**Band gap and mean nearest-neighbour distance of crystals that contain silicon**

The table lists band gap and mean nearest-neighbour distance for 15 crystals that contain silicon. All values are calculated with PBE+D3(BJ) in GPAW.

| crystal | structure | band gap (eV) | mean nearest-neighbour distance (Å) |
|---|---|---|---|
| SrSi2 | P6/mmm | 0.00 | 2.67 |
| BaSi2 | P6/mmm | 0.00 | 2.73 |
| HfSiS | P4/nmm | 0.00 | 2.58 |
| ZrHf2SiSe8 | Amm2 | 0.00 | 2.52 |
| MgSiN2 | P-6m2 | 0.00 | 1.86 |
| SiPbP2 | P3m1 | 0.16 | 2.35 |
| Hf2SiGeTe8 | Cm | 0.16 | 2.72 |
| SiSn4Se10 | P-3m1 | 0.22 | 2.68 |
| SiP2 | Pbam | 0.61 | 2.26 |
| SiPBr | Ima2 | 0.95 | 2.27 |
| SiS2 | P4_2/nmc | 1.51 | 2.16 |
| SiSeS | Pbam | 1.92 | 2.20 |
| Si3GeC2O4 | C2 | 2.33 | 1.74 |
| SiS2 | I-42d | 2.87 | 2.15 |
| SiGeN2O | Cc | 3.55 | 1.71 |

- Where band gap is larger, mean nearest-neighbour distance is mostly smaller.
- Against the trend, SiSn4Se10 has a larger band gap than MgSiN2, 0.22 eV against 0.00 eV, while its mean nearest-neighbour distance of 2.68 Å is larger than the 1.86 Å of MgSiN2.
- Crystals that contain germanium (3 of them) average 2.01 eV in band gap, against 0.69 eV for the others.